Below are the minimum direct gap, ionisation energy and electron affinity of 12 films with (11-20) faces. Each value was computed with LDA in Quantum ESPRESSO. The structures were not relaxed with the method used here but were obtained earlier with PBEsol.

| crystal | crystal structure | film | minimum direct gap (eV) | ionisation energy (eV) | electron affinity (eV) |
|---|---|---|---|---|---|
| BN(11-20) | wurtzite | 6.4 Å | 3.9 | 6.8 | 3.289 |
| SiGe(11-20) | R-3m | 7.9 Å, H-capped | 1.1 | 4.7 | 3.596 |
| InAlSb2(11-20) | R3m | 4.5 Å | 1.3 | 5.2 | 3.995 |
| Al2O3(11-20) | R-3c | 4.8 Å | 2.9 | 7.0 | 4.089 |
| AlBAsN(11-20) | R3m | 9.8 Å | 0.9 | 4.9 | 4.253 |
| Al2Ga4Sb3As3(11-20) | – | 8 Å, Sb at the surface | 0.9 | 4.7 | 4.272 |
| AlGa2As3(11-20) | – | 8 Å, As at the surface | 1.3 | 5.3 | 4.335 |
| CdZnS2(11-20) | R3m | 7.9 Å | 1.9 | 6.2 | 4.387 |
| CdSe(11-20) | wurtzite | 6.4 Å | 1.6 | 6.0 | 4.413 |
| GaBP2(11-20) | P3m1 | 7.0 Å | 1.1 | 5.4 | 4.500 |
| CdS(11-20) | – | 8 Å, S at the surface | 1.7 | 6.3 | 4.574 |
| InGaZnO4(11-20) | R3m | 8.3 Å | 1.5 | 6.5 | 5.087 |

As a rule, a higher ionisation energy goes with a larger minimum direct gap, though not in every case. Compare GaBP2(11-20) (ionisation energy 5.4 eV, minimum direct gap 1.1 eV) with InAlSb2(11-20) (ionisation energy 5.2 eV, minimum direct gap 1.3 eV). The ionisation energy is higher for GaBP2(11-20), but the minimum direct gap is smaller, contrary to the tendency. Of the crystals in the table, 3 contain arsenic. Their mean minimum direct gap is 1.0 eV, against 1.9 eV for the remaining crystals.